The table lists the maximum atomic spin moments of 9 crystals that contain lithium, calculated with r2SCAN in GPAW. All crystal structures had been relaxed with another method, PBE, before these runs. Mean atomic mass is fixed by the formula and is not a result of the calculations.

| crystal | structure | max. spin moment of an atom (μB) | mean atomic mass (u) |
|---|---|---|---|
| Li4MnF7 | F-43m | 3.74 | 18.0 |
| Li4FeF7 | F-43m | 4.27 | 18.0 |
| Li4NiF7 | F-43m | 1.94 | 18.3 |
| Li4CoF7 | F-43m | 3.23 | 18.3 |
| LiMoP2O8 | P2_1/c | 0.88 | 24.4 |
| LiScFe2O4 | P4/mmm | 3.16 | 28.4 |
| NaLiNi4O6 | P-3m1 | 1.34 | 30.1 |
| LiFeAs | P4/nmm | 2.27 | 45.9 |
| LiTlRu2 | I4/mmm | 1.60 | 103.4 |

Of all entries, Li4FeF7 has the largest maximum atomic spin moment (4.27 μB) and LiMoP2O8 the smallest maximum atomic spin moment (0.88 μB). Mean atomic mass and maximum atomic spin moment mostly run opposite: a higher mean atomic mass usually comes with a smaller maximum atomic spin moment.

Not all crystals follow this. LiFeAs has a higher mean atomic mass than LiMoP2O8 (45.9 u against 24.4 u) but a larger maximum atomic spin moment (2.27 μB against 0.88 μB). LiScFe2O4 also deviates. Its mean atomic mass of 28.4 u is higher than the 18.3 u of Li4NiF7, but its maximum atomic spin moment of 3.16 μB is larger than the 1.94 μB of Li4NiF7. Crystals that contain fluorine (4 in the table) average 3.29 μB in maximum atomic spin moment, the rest 1.85 μB.